Values of distance to the site's neighbours and maximum gap near the Fermi level for germanium-doped crystals

Here we look at 19 germanium-doped crystals. For each one the table gives distance to the site's neighbours and maximum gap near the Fermi level, calculated with PBEsol using the unnamed plane-wave code.

| crystal | crystal structure | defect | mean distance to neighbours (Å) | max. gap near the Fermi level (eV) |
|---|---|---|---|---|
| Hf2SiSnO8 | I-4m2 | Ge-doped, cell of 48 atoms | 1.7628 | 3.348 |
| LuVO4 | I4_1/a | Ge-doped, cell of 24 atoms | 1.7757 | 2.460 |
| Zn2PN3 | Cmc2_1 | Ge-doped, cell of 36 atoms | 1.8428 | 2.497 |
| Sr2NbAlO6 | Fm-3m | Ge-doped, cell of 40 atoms | 1.8854 | 3.102 |
| TiO2 | I4_1/amd | Ge-doped, cell of 54 atoms | 1.9019 | 2.199 |
| GaInN2 | Cm | Ge-doped, cell of 36 atoms | 1.9213 | 0.301 |
| BAs | – | Ge-doped, sheet, cell of 32 atoms | 1.9687 | 0.550 |
| RbKAl2F8 | Cmmm | Ge-doped, cell of 24 atoms | 1.9687 | 3.678 |
| NbInO4 | P2/c | Ge-doped, cell of 24 atoms | 2.0440 | 2.546 |
| Ag5PS4Cl2 | Amm2 | Ge-doped, cell of 48 atoms | 2.2323 | 1.216 |
| CdSiP2 | I-42d | Ge-doped, cell of 32 atoms | 2.3276 | 1.239 |
| Zn2Si2As3P | C2 | Ge-doped, cell of 32 atoms | 2.3922 | 0.802 |
| Ga5As4P | Cm | Ge-doped, cell of 50 atoms | 2.4047 | 0.636 |
| Al5GaAs6 | Pmm2 | Ge-doped, cell of 48 atoms | 2.4342 | 1.079 |
| AlAgTe2 | I-42d | Ge-doped, cell of 32 atoms | 2.4910 | 0.694 |
| OsAs2 | Pnnm | Ge-doped, cell of 24 atoms | 2.5013 | 0.564 |
| Ga3AlAs4 | P-4m2 | Ge-doped, +1% biaxial strain in the (001) plane, cell of 32 atoms | 2.5087 | 0.329 |
| ZnS | P6_3mc | Ge-doped, cell of 36 atoms | 2.5573 | 1.181 |
| Bi2Sb4Te7Se2 | P1 | Ge-doped, cell of 30 atoms | 2.9379 | 0.232 |

Ge-doped Bi2Sb4Te7Se2 has the largest distance to the site's neighbours in the table, 2.9379 Å. At the other end, Ge-doped Hf2SiSnO8 has the smallest distance to the site's neighbours, 1.7628 Å. For most crystals here, the distance to the site's neighbours and the maximum gap near the Fermi level change in opposite directions. A larger distance to the site's neighbours usually comes with a smaller maximum gap near the Fermi level. Ge-doped ZnS and Ge-doped GaInN2 go against this tendency. Ge-doped ZnS has the larger distance to the site's neighbours of the two (2.5573 Å and 1.9213 Å), but its maximum gap near the Fermi level of 1.181 eV is larger than that of Ge-doped GaInN2, which is 0.301 eV. Ge-doped TiO2 has a distance to the site's neighbours of 1.9019 Å and Ge-doped GaInN2 one of 1.9213 Å, so the two are nearly equal in this respect. Their maximum gap near the Fermi level tells a different story: 2.199 eV for Ge-doped TiO2, 0.301 eV for Ge-doped GaInN2.